Table of Debye temperature, bulk modulus and estimated Vickers hardness for crystals that contain gallium

Calculations with PET-OMat-S in UPET 0.3.1 gave the Debye temperature, bulk modulus and estimated Vickers hardness of 13 crystals that contain gallium, which are collected in the table below. The mean atomic mass was determined from the chemical formula and not from the calculations.

```
crystal	elastic Debye temperature (K)	mean atomic mass (u)	bulk modulus (GPa)	estimated Vickers hardness (GPa)
Al2GaB3N6 (P31m)	934	20.0	236	19.55
Ga5BP6 (P3m1)	449	45.4	83	7.85
AlGa3In2N6 (Cm)	541	45.8	149	13.14
GaIn2N3 (P3m1)	426	56.9	130	9.58
Ga3In4P7 (R3m)	329	63.2	64	5.42
Al2GaIn3As3P3 (P31m)	309	65.5	60	4.88
GaIn2AsN2 (P3m1)	301	67.0	87	5.18
GaIn3P4 (P-43m)	311	67.3	63	5.07
AlGa3Sb2P2 (Cm)	318	67.7	56	5.38
AlGa3InAs4P (Cm)	317	68.2	60	5.42
Al2Ga3Sb2As2P (Cm)	315	68.7	57	5.32
Al3GaIn4As8 (I-4m2)	283	75.6	56	4.65
GaIn4Sb2As3 (Cm)	222	99.7	45	3.58
```

Of the crystals in the table, Al2GaB3N6 had the highest estimated Vickers hardness, at 19.55 GPa, and GaIn4Sb2As3 the lowest, at 3.58 GPa. On the whole, where the estimated Vickers hardness was higher, the Debye temperature was higher too. One exception was GaIn2N3, whose estimated Vickers hardness of 9.58 GPa was higher than the 7.85 GPa of Ga5BP6, while its Debye temperature, 426 K, was lower than that of Ga5BP6, 449 K.